For each of 16 films with (001) faces, the table gives the surface energy and mean nearest-neighbour distance as calculated with PET-OMat-S in UPET 0.3.1.

| crystal | crystal structure | film | surface energy (J/m²) | mean nearest-neighbour distance (Å) |
|---|---|---|---|---|
| SnS2(001) | Fd-3m | 5.2 Å | 0.28 | 2.495 |
| PdSn4(001) | Ccce | 6.5 Å | 0.54 | 2.679 |
| CaMgSi(001) | Pnma | 16.5 Å | 0.82 | 2.812 |
| VS(001) | Pnma | 8.6 Å | 0.89 | 2.303 |
| ZrAs2(001) | Pnma | 4.6 Å | 0.93 | 2.637 |
| Co3Se4(001) | C2/m | 15.8 Å | 1.03 | 2.327 |
| MgSiO3(001) | C2/c | 9.8 Å | 1.07 | 1.696 |
| Y5Ru2(001) | C2/c | 7.1 Å | 1.13 | 2.691 |
| HfGe2(001) | Cmcm | 3.8 Å | 1.17 | 2.666 |
| PtP2(001) | Pa-3 | 11.4 Å | 1.35 | 2.249 |
| PtSi(001) | Pnma | 14.9 Å | 1.38 | 2.432 |
| TiSiGe(001) | C2/c | 8.7 Å | 1.47 | 2.546 |
| Ru2SiGe(001) | P2_1 | 14.3 Å | 2.03 | 2.411 |
| Ta3Si4Ge2(001) | C222 | 19.9 Å | 2.07 | 2.601 |
| Ta(001) | bcc | 9.8 Å | 2.50 | 2.791 |
| Fe3Co2(001) | I4/mmm | 14.1 Å | 2.69 | 2.441 |

In this table, the mean nearest-neighbour distance and the surface energy show no clear relation. CaMgSi(001) and Ta(001) have nearly the same mean nearest-neighbour distance (2.812 Å and 2.791 Å) but clearly different values of the surface energy (0.82 J/m² and 2.50 J/m²). In this set, Fe3Co2(001) has the highest surface energy and SnS2(001) the lowest surface energy, with values of 2.69 J/m² and 0.28 J/m².